**Results for crystals of space group R3m: minimum optical phonon frequency, bulk modulus and Debye temperature**

The following values are calculated, not measured: minimum optical phonon frequency, bulk modulus and Debye temperature for 10 crystals of space group R3m, obtained with PET-OMat-S in UPET.

```
crystal      min. optical phonon at Γ (cm⁻¹)  bulk modulus (GPa)  elastic Debye temperature (K)
Nb3V3Fe2                                 143               185.7                            383
Si4GeC5                                  131               199.3                           1006
CaScTlN2                                  92                80.3                            380
PtGeTeS                                   76                70.4                            208
TiCoNi3Si10                               66               137.7                            480
Si13Ge                                    58                84.7                            581
Al2CuAg2                                  52                96.5                            297
GaInBiAs                                  34                40.7                            201
Cd3Hg2SeS4                                23                49.3                            188
GaIn7Sb7As                                16                38.8                            182
```

On the whole, the Debye temperature follows the bulk modulus: where the bulk modulus is higher, the Debye temperature is usually higher too. An exception is Nb3V3Fe2: its bulk modulus (185.7 GPa) is higher than that of Si13Ge (84.7 GPa), yet its Debye temperature (383 K) is lower than that of Si13Ge (581 K). Averaged over the 3 crystals that contain silicon, the Debye temperature is 689 K. For the rest of the table the mean is 263 K. The Debye temperature ranges from 182 K for GaIn7Sb7As to 1006 K for Si4GeC5.